Formation energy, density and effective hole mass in crystals of three elements

The formation energy, density and effective hole mass of 17 crystals of three elements follow. They were calculated with VASP 6.6.1, using PBE. Mean atomic mass comes from the chemical formula alone, not from the calculations.

```
crystal           formation energy (eV/atom)  density (g/cm³)  hole mass (mₑ)  mean atomic mass (u)
Y2GaH9 (P-3m1)                         −0.03            2.244            0.61                 21.38
LiSbTe2 (R3m)                          −0.35            4.318            0.18                 95.97
NaBiTe2 (P3m1)                         −0.41            4.815            0.36                121.79
Cu3AgCl4 (P-43m)                       −0.42            4.213            0.80                 55.04
Zn3Cd4Te7 (Imm2)                       −0.45            5.492            0.17                109.93
Li4AsH (I4_1/a)                        −0.54            1.899            0.98                 17.28
ZnCd3Se4 (Pmm2)                        −0.63            5.301            0.16                 89.81
AlGa2N3 (Cc)                           −0.77            5.069            0.47                 34.74
MgZn3Se4 (P3m1)                        −0.83            4.555            0.29                 67.04
Sc4In3N7 (C2/m)                        −0.92            6.053            0.47                 44.45
MgCdSe2 (P3m1)                         −0.94            4.315            0.36                 73.66
Sc3In2N5 (R-3m)                        −0.99            5.947            0.42                 43.45
Mg4PBr5 (P-62m)                        −1.25            3.010            1.60                 52.77
Ca3PI3 (Pm-3m)                         −1.49            3.698            0.39                 75.99
Hf2Sn3O10 (Cmmm)                       −2.39            7.624            1.73                 58.21
Mg5ZnO6 (P2/m)                         −2.49            4.043            1.25                 23.57
Zr3GeO8 (C2/m)                         −2.91            5.365            2.10                 39.52
```

In most cases a higher mean atomic mass goes with a smaller effective hole mass. This is a tendency, not a law. Not every pair fits. For Hf2Sn3O10 the mean atomic mass is 58.21 u and the effective hole mass is 1.73 mₑ. For AlGa2N3 they are 34.74 u and 0.47 mₑ. The effective hole mass of Hf2Sn3O10 is larger, although its mean atomic mass is higher. Of all entries, Zr3GeO8 has the largest effective hole mass: 2.10 mₑ. At the other end is ZnCd3Se4, with 0.16 mₑ. The mean effective hole mass is 1.69 mₑ for the 3 crystals that contain oxygen, and 0.52 mₑ for the rest.